### Density of states near the Fermi level and work function across films with (100) faces

For 7 films with (100) faces, the table gives density of states near the Fermi level and work function. Everything in it was computed with LDA in CP2K. For the geometries, I used structures that had already been relaxed with r2SCAN, a different method.

```
crystal         crystal structure    film  DOS within 0.2 eV of the Fermi level (states/eV per atom)  work function (eV)
CoNi2Si6(100)                Immm   7.6 Å                                                      0.284                5.09
MoAs2(100)                   C2/m  15.8 Å                                                      0.518                4.74
In(100)                    I4/mmm  13.4 Å                                                      0.540                4.15
KNi2Sb2P2(100)               Immm   6.3 Å                                                      0.565                4.09
V2In(100)                  I4/mmm   6.3 Å                                                      1.459                3.91
CaNiGe(100)                P4/nmm   8.3 Å                                                      0.693                3.31
La2InNi2(100)              P4/mbm   3.8 Å                                                      0.763                2.61
```

As a rule, a larger work function goes along with a lower density of states near the Fermi level in this table, though it doesn't hold for every pair. A case that breaks the pattern is V2In(100). Its work function is larger than that of CaNiGe(100) (3.91 eV vs. 3.31 eV), and still its density of states near the Fermi level is higher, 1.459 states/eV per atom against 0.693 states/eV per atom for CaNiGe(100).